**Films that contain arsenic: mean nearest-neighbour distance, minimum direct gap and electron affinity**

The table below lists the mean nearest-neighbour distance, minimum direct gap and electron affinity of 8 films that contain arsenic, calculated with PBEsol in CP2K 2026.2.

| crystal | crystal structure | film | mean nearest-neighbour distance (Å) | minimum direct gap (eV) | electron affinity (eV) |
|---|---|---|---|---|---|
| AlAs(11-20) | wurtzite | 4.0 Å | 2.4243 | 2.1 | 3.65 |
| Hg2As3I(001) | C2/c | 4.2 Å | 2.5944 | 1.4 | 3.81 |
| GaInAsP(11-20) | – | 8 Å, As at the surface | 2.4313 | 1.4 | 3.83 |
| In3Sb2As(100) | I-4m2 | 9.1 Å | 2.7483 | 0.6 | 3.97 |
| In6SbAs5(010) | Cm | 13.1 Å | 2.6630 | 0.4 | 4.20 |
| CdGeAs2(110) | I-42d | 4.2 Å | 2.4492 | 1.0 | 4.23 |
| YAsO4(110) | I4_1/amd | 10.0 Å | 1.8150 | 3.2 | 4.47 |
| AlIn2As2P(010) | Imm2 | 6.2 Å | 2.5345 | 0.9 | 4.63 |

The largest mean nearest-neighbour distance belongs to In3Sb2As(100), and the smallest to YAsO4(110). A larger minimum direct gap tends to come with a smaller mean nearest-neighbour distance in this table. It does not hold for Hg2As3I(001) and CdGeAs2(110). Here the crystal with the larger minimum direct gap, Hg2As3I(001) (1.4 eV against 1.0 eV), is also the one whose mean nearest-neighbour distance is larger (2.5944 Å against 2.4492 Å).